# Films that contain gallium: mean nearest-neighbour distance, ionisation energy and electron affinity

Using VASP 6.6.1 with PBEsol, the mean nearest-neighbour distance, ionisation energy and electron affinity of 9 films that contain gallium were calculated, and they are listed in the following table.

| crystal | crystal structure | film | mean nearest-neighbour distance (Å) | ionisation energy (eV) | electron affinity (eV) |
|---|---|---|---|---|---|
| GaInSb2(11-20) | P3m1 | 6.7 Å | 2.69 | 4.9 | 4.5 |
| GaIn2SbAs2(11-20) | P3m1 | 8.6 Å | 2.58 | 4.8 | 4.0 |
| Al2GaAs3(010) | Imm2 | 12.1 Å | 2.45 | 5.2 | 4.3 |
| Ga2InAs2P(100) | I-4m2 | 6.1 Å | 2.45 | 4.9 | 4.9 |
| Ga2In3As3P2(11-20) | R3m | 4.1 Å | 2.44 | 5.3 | 3.7 |
| Ga2SbP(110) | – | 8 Å, Sb at the surface | 2.38 | 4.0 | 4.0 |
| Al3GaInP5(11-20) | R3m | 5.9 Å | 2.36 | 5.6 | 5.1 |
| GaInN2(11-20) | – | 8 Å, In at the surface | 1.96 | 5.4 | 4.7 |
| Ga2O3(100) | – | 12 Å, Ga at the surface | 1.87 | 7.1 | 4.9 |

Crystals with a higher ionisation energy mostly have a smaller mean nearest-neighbour distance. GaInSb2(11-20) goes against this tendency: its ionisation energy is higher than that of Ga2SbP(110) (4.9 eV against 4.0 eV), yet its mean nearest-neighbour distance is larger (2.69 Å against 2.38 Å).

Among these crystals, the ionisation energy is highest for Ga2O3(100) (7.1 eV) and lowest for Ga2SbP(110) (4.0 eV). On average, the ionisation energy is 4.6 eV for the 3 crystals that contain antimony and 5.6 eV for the rest.